Crystals that contain silicon and their calculated minimum direct gaps

The following table holds calculated values. It gives the minimum direct gaps for 10 crystals that contain silicon. The calculations used RPBE in VASP. The structures used here were not relaxed with the same method. Their relaxation had been done with PBEsol. The column for mean atomic mass needs no calculation. It is taken from the chemical formula.

| crystal | structure | mean atomic mass (u) | minimum direct gap (eV) |
|---|---|---|---|
| SiO2 | P6_222 | 20.0 | 5.9 |
| MgSiN2 | I-42d | 20.1 | 3.8 |
| WSiO4 | I4_1md | 46.0 | 0.4 |
| WSiO5 | Pm | 41.7 | 2.8 |
| SiCO4 | P2 | 17.3 | 6.8 |
| TiSiN2O | Cc | 24.0 | 2.6 |
| SiGeSnCO8 | Imm2 | 30.0 | 2.2 |
| ZnSiO3 | Imm2 | 28.3 | 2.6 |
| SiGeO4 | P2_1 | 27.5 | 4.1 |
| SnSiO4 | F-43m | 35.1 | 3.1 |

- Where the mean atomic mass is higher, the minimum direct gap is usually smaller.
- SnSiO4 and TiSiN2O form an exception. SnSiO4 has the higher mean atomic mass of the two, with 35.1 u against 24.0 u. Its minimum direct gap, however, is larger, with 3.1 eV against 2.6 eV.
- Likewise, WSiO5 has a higher mean atomic mass than SiGeSnCO8, with 41.7 u against 30.0 u. Despite this, the minimum direct gap of WSiO5 is larger than that of SiGeSnCO8, with 2.8 eV against 2.2 eV.